# Computed bulk modulus, transverse speed of sound, longitudinal speed of sound and mean nearest-neighbour distance of crystals of four elements

I ran MACE-MPA-0 calculations in MACE for 14 crystals of four elements, and the table gives the resulting bulk modulus, transverse speed of sound, longitudinal speed of sound and mean nearest-neighbour distance.

```
crystal      structure  bulk modulus (GPa)  transverse speed of sound (km/s)  longitudinal speed of sound (km/s)  mean nearest-neighbour distance (Å)
LuScAl2O6           R3                 188                               3.9                               7.303                                1.949
Y2ScAlN4           R3m                 185                               4.5                               7.958                                2.279
Co3PtSi3Ge          Pm                 178                               3.2                               5.860                                2.313
WMoTe2O12       P4/mmm                 173                               4.5                               7.732                                1.916
Sr2HfGeO6        Fm-3m                 165                               3.8                               6.589                                2.112
Sr2ZrTaO6       P4/mmm                 163                               3.4                               6.421                                2.217
MnFeCoNi2           Pc                 155                               3.2                               5.666                                2.475
KYSn2O6         P4/mmm                 153                               3.9                               6.886                                2.192
ScPb2SbO6       P4/mmm                 142                               3.1                               5.524                                2.184
Mn3CoIr2Ge6       Cmmm                 139                               2.8                               5.029                                2.484
Be3CdTe3Se        Pmm2                  62                               2.5                               4.527                                2.426
ZnAlSbSe           R3m                  49                               2.2                               4.173                                2.530
Cs2AgSbI6       P4/mmm                  15                               1.3                               2.323                                3.233
CsRbICl           P4mm                   7                               1.1                               1.994                                3.430
```

At the upper end of the mean nearest-neighbour distance values is CsRbICl with 3.430 Å. At the lower end is WMoTe2O12 with 1.916 Å. On the whole, the transverse speed of sound runs against the mean nearest-neighbour distance: where the mean nearest-neighbour distance is larger, the transverse speed of sound is usually lower. An exception is Y2ScAlN4: its mean nearest-neighbour distance (2.279 Å) is larger than that of Sr2HfGeO6 (2.112 Å), yet its transverse speed of sound (4.5 km/s) is higher than that of Sr2HfGeO6 (3.8 km/s).